### Volume per atom and density across crystals that contain hydrogen

Here we have 16 crystals that contain hydrogen, and the table gives their volume per atom and density as we calculate them with PBE in ABINIT. We don't compute the mean atomic mass. It follows directly from the chemical formula.

<table>
<tr><th>crystal</th><th>structure</th><th>volume per atom (Å³)</th><th>mean atomic mass (u)</th><th>density (g/cm³)</th></tr>
<tr><td>AlH3</td><td>Pnnm</td><td>9.817</td><td>8</td><td>1.269</td></tr>
<tr><td>MgH2</td><td>fluorite</td><td>8.990</td><td>9</td><td>1.621</td></tr>
<tr><td>MgH2</td><td>Pa-3</td><td>9.310</td><td>9</td><td>1.565</td></tr>
<tr><td>KNa3H4</td><td>Pm-3m</td><td>16.789</td><td>14</td><td>1.386</td></tr>
<tr><td>NaH6SeO6F</td><td>R3</td><td>9.169</td><td>15</td><td>2.692</td></tr>
<tr><td>ScH2</td><td>fluorite</td><td>9.074</td><td>16</td><td>2.865</td></tr>
<tr><td>LiCuH2</td><td>P4/mmm</td><td>7.348</td><td>18</td><td>4.096</td></tr>
<tr><td>Mg3AsH3</td><td>Pm-3m</td><td>17.189</td><td>22</td><td>2.082</td></tr>
<tr><td>SrH2</td><td>fluorite</td><td>16.781</td><td>30</td><td>2.957</td></tr>
<tr><td>AlTlH4</td><td>I4/mcm</td><td>12.225</td><td>39</td><td>5.329</td></tr>
<tr><td>CaGaGeH</td><td>P3m1</td><td>17.915</td><td>46</td><td>4.251</td></tr>
<tr><td>BaH2</td><td>rutile</td><td>25.251</td><td>46</td><td>3.054</td></tr>
<tr><td>BaH2</td><td>P6_3/mmc</td><td>17.116</td><td>46</td><td>4.506</td></tr>
<tr><td>SrGaSiH</td><td>P3m1</td><td>18.988</td><td>47</td><td>4.076</td></tr>
<tr><td>CaGaSnH</td><td>P3m1</td><td>20.733</td><td>57</td><td>4.596</td></tr>
<tr><td>LuH2</td><td>fluorite</td><td>10.518</td><td>59</td><td>9.314</td></tr>
</table>

If we compare any two crystals, the one with the higher mean atomic mass most often has the larger volume per atom as well. Compare LiCuH2 with AlH3. With 18 u against 8 u, LiCuH2 has the higher mean atomic mass, yet its volume per atom of 7.348 Å³ comes out smaller than the 9.817 Å³ we find for AlH3. These results leave open whether every crystal in the list can be made, and some of them exist only on paper.